**Computed effective hole mass and band gap for a set of crystals of four elements**

Listed below are the effective hole mass and band gap of 7 crystals of four elements, as calculated using PBE and the PySCF code. The structures entering these calculations had been optimized with r2SCAN. The mean atomic mass was obtained from the formula and not from the calculations.

\begin{tabular}{lrrr}
\hline
crystal & hole mass (mₑ) & mean atomic mass (u) & band gap (eV) \\
\hline
Pb4Te2SeS (Pmm2) & 0.11 & 149.4 & 0.4 \\
Hf2SiSnO8 (I-4m2) & 2.97 & 52.6 & 3.7 \\
CsKSn4Cl10 (I422) & 1.82 & 62.6 & 2.9 \\
HfSnSO2 (P4/mmm) & 0.13 & 72.3 & 0.7 \\
KLaTi2O6 (Fm-3m) & 1.22 & 37.0 & 1.7 \\
KScTi2O6 (Fm-3m) & 1.01 & 27.6 & 1.1 \\
SnPb2Te2S (Cm) & 0.17 & 136.7 & 0.4 \\
\hline
\end{tabular}

The effective hole mass is largest for Hf2SiSnO8 (2.97 mₑ) and smallest for Pb4Te2SeS (0.11 mₑ). The effective hole mass tends to be larger where the band gap is larger, although the trend is not strict. One departure from the trend involves HfSnSO2 and SnPb2Te2S: HfSnSO2 has the larger band gap of the two (0.7 eV versus 0.4 eV) but the smaller effective hole mass (0.13 mₑ versus 0.17 mₑ). For the 3 crystals that contain sulfur, the mean effective hole mass amounts to 0.14 mₑ. The remaining crystals average 1.76 mₑ.